The table below holds 13 crystals that contain iron. Its columns give the maximum atomic spin moments. The values come from calculations with LDA (VWN) in FLEUR MaX-R8.1. These calculations use structures that were relaxed with PBE. Mean atomic mass needs no calculation of the crystal. The formula fixes it.

| crystal | structure | max. spin moment of an atom (μB) | mean atomic mass (u) |
|---|---|---|---|
| Sr2FePtO6 | P4/mmm | 2.9 | 52 |
| MnFe2Co9 | P4/mmm | 2.5 | 58 |
| Fe2CoO4 | spinel | 2.1 | 34 |
| Fe3RhN | Pm-3m | 2.4 | 57 |
| Mn2Fe3 | C2/m | 2.1 | 55 |
| GaFe2B2 | Cmmm | 1.3 | 41 |
| MnFe4Pd2Pt | Pmmm | 3.3 | 86 |
| FeGe2 | I4/mcm | 1.3 | 67 |
| AlFeCo2 | Heusler | 2.7 | 50 |
| MnFe2Ni9 | P4/mmm | 3.2 | 58 |
| La2ScFeO6 | R-3 | 3.5 | 47 |
| FeCo3 | Cu3Au type | 2.5 | 58 |
| Fe3Ni2Pt | P4/mmm | 2.7 | 80 |

The mean maximum atomic spin moment is 3.0 μB for the 3 crystals that contain platinum. It is 2.4 μB for the others. For these crystals, the mean atomic mass and the maximum atomic spin moment appear unrelated.